# Calculated minimum direct gaps for crystals of space group Fm-3m

Using GPAW 26.7.0 at the HSE06@PBE level, we computed the minimum direct gaps of 13 crystals of space group Fm-3m. The table collects these results. The structures used here were not relaxed with the same method: they had been relaxed with PBE beforehand. The mean atomic mass is included for comparison. It is taken from the formula and does not depend on the calculations.

| crystal | mean atomic mass (u) | minimum direct gap (eV) |
|---|---|---|
| Li3Sb | 36 | 3.00 |
| Na2TaNbO6 | 42 | 3.75 |
| Sr2MgTeO6 | 42 | 3.93 |
| K2TaNbO6 | 45 | 3.60 |
| Ca6SbAsN2 | 47 | 1.57 |
| BaCaSn2O6 | 51 | 2.49 |
| Cs2RbInF6 | 58 | 7.61 |
| Cs2ZrCl6 | 63 | 5.41 |
| BiF3 | 66 | 6.06 |
| Cs2YAgCl6 | 68 | 5.85 |
| RbPb2IO6 | 72 | 3.41 |
| Ba2TaBiO6 | 76 | 3.87 |
| Sr6BiSbN2 | 88 | 1.19 |

Sorting the crystals by mean atomic mass does not bring any order into the minimum direct gap.